## Maximum gap near the Fermi level, distance to the site's neighbours and change in volume per atom for aluminium-doped crystals

For 12 aluminium-doped crystals we calculated the maximum gap near the Fermi level, distance to the site's neighbours and change in volume per atom with PBEsol in GPAW. The values are set out in the following table.

```
crystal     crystal structure                                                              defect  max. gap near the Fermi level (eV)  mean distance to neighbours (Å)  change in volume (%)
Ga5InAs6                 Pmm2                                          Al-doped, cell of 24 atoms                                0.23                            2.475                −0.011
Si3Ge5                    R3m                                          Al-doped, cell of 32 atoms                                0.30                            2.443                 0.705
Zn2HgTe2Se              I-4m2                                          Al-doped, cell of 30 atoms                                0.39                            2.645                −0.179
GaAs              zinc blende                                          Al-doped, cell of 32 atoms                                0.47                            2.459                 0.008
Cd4SeS3                  P3m1                                          Al-doped, cell of 32 atoms                                0.55                            2.322                −0.320
ZnCd3Se4                P-43m                                          Al-doped, cell of 32 atoms                                0.63                            2.437                 1.284
SiC                      Imm2   Al-doped, −3% biaxial strain in the (110) plane, cell of 32 atoms                                0.66                            1.950                 0.749
ZrSiC2                 P6_3mc                                          Al-doped, cell of 32 atoms                                0.82                            2.061                 0.898
Li2ZnCdP2                 R3m  Al-doped, +2% biaxial strain in the (0001) plane, cell of 24 atoms                                0.90                            2.483                 0.119
SnC                  wurtzite                                          Al-doped, cell of 36 atoms                                1.11                            2.056                −1.351
ZnS                    P6_3mc                                          Al-doped, cell of 36 atoms                                1.92                            2.292                 1.147
SnC3O8                     C2                                          Al-doped, cell of 24 atoms                                2.49                            1.822                 6.420
```

Crystals whose distance to the site's neighbours is larger mostly show a smaller maximum gap near the Fermi level. Compare Al-doped Li2ZnCdP2 with Al-doped Cd4SeS3: distance to the site's neighbours 2.483 Å against 2.322 Å, maximum gap near the Fermi level 0.90 eV against 0.55 eV. Here the larger distance to the site's neighbours comes with a larger maximum gap near the Fermi level, contrary to the tendency.

The 4 crystals that contain carbon have a mean maximum gap near the Fermi level of 1.27 eV, against 0.67 eV for the remainder. Al-doped Cd4SeS3 and Al-doped ZnS are almost level on distance to the site's neighbours, at 2.322 Å and 2.292 Å, yet the maximum gap near the Fermi level is 0.55 eV for the one and 1.92 eV for the other. For maximum gap near the Fermi level, the extremes are Al-doped SnC3O8 at 2.49 eV and Al-doped Ga5InAs6 at 0.23 eV, the former being the largest and the latter the smallest in the table.